Calculated quantities: c/a ratios. Set: 16 crystals of three elements. Method: PBEsol. Program: the unnamed code. Unlike the other quantities, the mean atomic mass requires no calculation of the crystal. It is fixed by the formula.

```
crystal                  c/a  mean atomic mass (u)
YCo3B2 (P6/mmm)        0.602                  47.9
NiMoP (P-62m)          0.640                  61.9
CsAsF6 (R-3)           1.010                  40.2
Mo6PbS8 (R-3)          1.259                  69.3
BiOF (P4/nmm)          1.649                  81.3
YB2C2 (P4_2/mmc)       1.870                  26.9
CuCrO2 (chalcopyrite)  2.143                  36.9
ZrSnTe (P4/nmm)        2.146                 112.5
K2Sn2O3 (R-3m)         2.340                  51.9
AlBiO3 (R3c)           2.473                  56.8
LaCo2B2 (I4/mmm)       2.847                  55.7
La2CuO4 (I4/mmm)       3.480                  57.9
Ti2GaC (P6_3/mmc)      4.366                  44.4
NaYS2 (R-3m)           5.020                  44.0
CoPdO2 (R-3m)          6.254                  49.3
FeAgSe2 (R-3m)         6.399                  80.4
```

The largest c/a ratio in the table belongs to FeAgSe2 (6.399), the smallest to YCo3B2 (0.602). In this set of crystals, c/a ratio shows no clear dependence on mean atomic mass. BiOF and FeAgSe2 have nearly the same mean atomic mass (81.3 u and 80.4 u) but clearly different c/a ratios (1.649 and 6.399).